A look at oxygen interstitials through their gap between filled and empty levels and defect formation energy

None of the numbers in this table were measured. They are the gap between filled and empty levels and defect formation energy of 12 oxygen interstitials, computed with PBEsol in GPAW.

| crystal | crystal structure | defect | gap between filled and empty levels (eV) | defect formation energy (eV) |
|---|---|---|---|---|
| MgO | wurtzite | O interstitial, cell of 37 atoms | 3.197 | 6.684 |
| Ta2O5 | Cmmm | O interstitial, cell of 29 atoms | 2.137 | 4.482 |
| Cd2SnO4 | Pbam | O interstitial, cell of 29 atoms | 0.240 | 1.589 |
| SrTiO3 | P4mm | O interstitial, cell of 31 atoms | 1.880 | 1.336 |
| Ge3N4 | P31c | O interstitial, cell of 29 atoms | 2.288 | 1.126 |
| Si3Ge3N8 | P-6 | O interstitial, cell of 29 atoms | 3.033 | 1.124 |
| KI | rock salt | O interstitial, cell of 33 atoms | 2.490 | 0.542 |
| RuAs2 | Pnnm | O interstitial, cell of 25 atoms | 0.285 | 0.523 |
| CdSe2 | Pa-3 | O interstitial, cell of 25 atoms | 0.616 | -0.278 |
| PbTe | rock salt | O interstitial, cell of 33 atoms | 0.430 | -0.586 |
| MgSe | rock salt | O interstitial, cell of 33 atoms | 1.804 | -1.055 |
| Cs3HF2 | Immm | O interstitial, cell of 31 atoms | 3.177 | -3.466 |

In this table, the defect formation energy and the gap between filled and empty levels show no clear relation to each other. No crystal here exceeds the O interstitial in MgO in gap between filled and empty levels, which reaches 3.197 eV, and none falls below the O interstitial in Cd2SnO4, at 0.240 eV. All defects are treated as neutral, with energies given for atoms exchanged with the pure elements.